# Worked example: minimum direct gap, electron affinity and mean nearest-neighbour distance of films with (010) faces

We start with a table of 7 films with (010) faces. Its columns show the minimum direct gap, electron affinity and mean nearest-neighbour distance, each calculated with VASP at the PBE level.

| crystal | crystal structure | film | minimum direct gap (eV) | electron affinity (eV) | mean nearest-neighbour distance (Å) |
|---|---|---|---|---|---|
| Al2GaIn2P5(010) | Cm | 6.0 Å | 0.8 | 4.81 | 2.400 |
| MgZn3O4(010) | Cm | 4.9 Å | 1.9 | 3.98 | 1.920 |
| AlGa2P2N(010) | Cm | 5.5 Å | 1.0 | 4.60 | 2.056 |
| Sc3In2N5(010) | Immm | 4.6 Å | 1.4 | 2.57 | 2.197 |
| HfTiO4(010) | P2_1/m | 7.3 Å | 3.5 | 3.93 | 1.882 |
| HfTiS4(010) | Pc | 17.9 Å | 0.5 | 5.43 | 2.412 |
| ScGaN2(010) | Pmmn | 9.0 Å | 1.8 | 2.59 | 2.152 |

The electron affinity and the minimum direct gap tend to move in opposite directions in this table, although not without exception. Compared with Sc3In2N5(010), MgZn3O4(010) has the larger electron affinity (3.98 eV against 2.57 eV), yet its minimum direct gap of 1.9 eV is larger than the 1.4 eV of Sc3In2N5(010). The electron affinity of MgZn3O4(010) is 3.98 eV, very close to the 3.93 eV of HfTiO4(010). Their minimum direct gap, on the other hand, is quite different, at 1.9 eV and 3.5 eV.